**Overview of minimum direct gaps in crystals that contain carbon**

CP2K 2026.2 calculations at the PBE level provide the minimum direct gaps listed here for 9 crystals that contain carbon. All calculations start from structures relaxed with PBEsol. No calculation is involved in the mean atomic mass, which is taken from the formula.

| crystal | structure | minimum direct gap (eV) | mean atomic mass (u) |
|---|---|---|---|
| SiC5N8 | I-4 | 3.323 | 14 |
| SiCO4 | P-3m1 | 1.889 | 17 |
| NiCO3 | R-3c | 1.936 | 24 |
| HfSi4C5 | P3m1 | 1.371 | 35 |
| VGaC2 | P6_3mc | 0.990 | 36 |
| Fe3RuC4 | R3 | 0.479 | 40 |
| SrSe2C2N2 | C2/c | 3.299 | 43 |
| ScAlTeC | R3m | 0.843 | 53 |
| GeSe4C | C2/m | 0.648 | 67 |

As a rule, a larger minimum direct gap goes with a lower mean atomic mass in this table, though not in every case. One exception is SrSe2C2N2: its minimum direct gap is larger than that of HfSi4C5 (3.299 eV against 1.371 eV), yet its mean atomic mass is higher (43 u against 35 u).

The largest minimum direct gap in the table belongs to SiC5N8 (3.323 eV), the smallest to Fe3RuC4 (0.479 eV). A similar minimum direct gap does not imply a similar mean atomic mass: SiC5N8 and SrSe2C2N2 have 3.323 eV and 3.299 eV, but 14 u and 43 u.